Ionisation energy, in-plane Young's modulus and mean nearest-neighbour distance: single layers that contain sulfur

Here are 8 single layers that contain sulfur. The ionisation energy, in-plane Young's modulus and mean nearest-neighbour distance in each row come from PBE calculations run in VASP 6.6.1.

```
crystal    ionisation energy (eV)  in-plane Young's modulus (N/m)  mean nearest-neighbour distance (Å)
Cu2SO4                      5.481                           31.32                                 1.60
GeSnS4                      6.552                           71.91                                 2.47
PtSnS4                      6.114                           77.17                                 2.44
Y2S3                        7.125                           77.84                                 2.69
SiGeSe2S2                   5.910                           77.95                                 2.39
PtS2                        6.342                           81.11                                 2.40
VS2                         5.928                           92.58                                 2.36
WS2                         5.686                          138.67                                 2.42
```

The mean nearest-neighbour distance ranges from 1.60 Å for Cu2SO4 up to 2.69 Å for Y2S3. Crystals with a larger mean nearest-neighbour distance mostly have a higher ionisation energy too. Compare WS2 and VS2. The mean nearest-neighbour distance of WS2 is larger, 2.42 Å against 2.36 Å, but its ionisation energy is lower: 5.686 eV against 5.928 eV.